**Results for crystals of space group I4mm: longitudinal speed of sound and transverse speed of sound**

Below you will find longitudinal speed of sound and transverse speed of sound of 9 crystals of space group I4mm. The numbers come from PET-OMat-S calculations run in UPET.

\begin{tabular}{lrr}
\hline
crystal & longitudinal speed of sound (km/s) & transverse speed of sound (km/s) \\
\hline
SrPtSn3 & 3.3 & 1.482 \\
Fe2CoPt2 & 4.4 & 2.114 \\
Ni6SiTe2 & 4.6 & 2.308 \\
CoNiPt & 4.8 & 2.658 \\
MnFe2CoNi6Pd6 & 4.8 & 2.742 \\
CoNiCu & 5.6 & 2.928 \\
TaW2Si3Ge3 & 5.8 & 3.577 \\
Zr3Hf2CN4 & 6.7 & 3.884 \\
NbVWSi6 & 7.2 & 4.384 \\
\hline
\end{tabular}

For transverse speed of sound, the range runs from 1.482 km/s for SrPtSn3 up to 4.384 km/s for NbVWSi6. Sorting by transverse speed of sound mostly sorts by longitudinal speed of sound as well: crystals with a higher transverse speed of sound generally show a higher longitudinal speed of sound. Averaged over the 3 crystals that contain platinum, the transverse speed of sound is 2.085 km/s. The others average 3.304 km/s.